**Computed distance to the site's neighbours and change in volume per atom of selected point defects in crystals that contain oxygen**

The table below lists the distance to the site's neighbours and change in volume per atom of 11 point defects in crystals that contain oxygen. All values were calculated with MACE-MPA-0 in MACE.

\begin{tabular}{lrrrr}
\hline
crystal & crystal structure & defect & mean distance to neighbours (Å) & change in volume (\%) \\
\hline
Li2TiSiO5 & P4/nmm & Zr-doped, cell of 36 atoms & 1.94 & 1.93 \\
AlInCu2O4 & P2/m & N-doped, cell of 32 atoms & 2.00 & 0.38 \\
AlGaO3 & Cm & Si-doped, cell of 30 atoms & 1.84 & -2.39 \\
ZrO2 & P4\_2/nmc & 6.25\% N & 2.11 & 1.04 \\
Ba2TiTaO6 & P4/mmm & 8.33\% N & 2.02 & 0.50 \\
HfO2 & P4\_2/nmc & 6.25\% V & 1.85 & 0.49 \\
Al3GaO6 & R3 & 16.7\% Si & 1.84 & -0.56 \\
KTaO3 & cubic perovskite & 14.3\% Ba & 2.85 & 1.19 \\
Ta2O5 & Cmmm & 20\% F & 2.28 & 2.79 \\
CsCuO & Cmcm & 25\% F & 2.03 & 2.15 \\
TiZn2O4 & P4\_122 & Ga-doped, cell of 28 atoms & 1.91 & -0.21 \\
\hline
\end{tabular}

Crystals with a larger change in volume per atom mostly have a larger distance to the site's neighbours as well, though this is a tendency and not a strict rule. The trend does not hold for Zr-doped Li2TiSiO5 and ZrO2 with 6.25% N. The change in volume per atom is 1.93 % for Zr-doped Li2TiSiO5 and 1.04 % for ZrO2 with 6.25% N, while the distance to the site's neighbours is 1.94 Å and 2.11 Å respectively, so the distance to the site's neighbours of Zr-doped Li2TiSiO5 is smaller.